The Fermi velocity and formation energy shown here for 15 crystals of two elements are calculated values. VASP 6.6.1 was used, with PBE+SOC as the method.

```
crystal               mean Fermi velocity (×10⁵ m/s)  formation energy (eV/atom)
AgW3 (Cu3Au type)                               5.57                        0.55
Ta3Ag (Cu3Au type)                              3.48                        0.28
NbRu (Cmmm)                                     4.44                       -0.04
WN (WC type)                                    6.48                       -0.08
NbRu (CsCl type)                                3.18                       -0.13
NbRu (P4/mmm)                                   4.39                       -0.16
VRu (CsCl type)                                 2.91                       -0.21
In2Au (antifluorite)                           11.07                       -0.25
GaRu (CsCl type)                                4.53                       -0.26
WP (WC type)                                    6.42                       -0.37
In2Pt (antifluorite)                           10.34                       -0.45
HfRu (CsCl type)                                6.81                       -0.79
NbN (rock salt)                                 7.91                       -0.87
TiN (rock salt)                                 6.90                       -1.72
HfN (rock salt)                                10.47                       -1.74
```

A tendency can be seen for the Fermi velocity to be lower in crystals whose formation energy is higher. This does not hold for every pair. AgW3 has a higher formation energy than VRu (0.55 eV/atom against -0.21 eV/atom), but a higher Fermi velocity (5.57 ×10⁵ m/s against 2.91 ×10⁵ m/s). Likewise, In2Au is found to have a higher formation energy than HfRu (-0.25 eV/atom and -0.79 eV/atom, respectively), yet a Fermi velocity that is higher (11.07 ×10⁵ m/s and 6.81 ×10⁵ m/s). For TiN and HfN, almost equal values of formation energy are found, -1.72 eV/atom and -1.74 eV/atom, while the Fermi velocity differs clearly: 6.90 ×10⁵ m/s against 10.47 ×10⁵ m/s. The mean Fermi velocity is 4.38 ×10⁵ m/s for the 6 crystals that contain ruthenium and 7.63 ×10⁵ m/s for all others.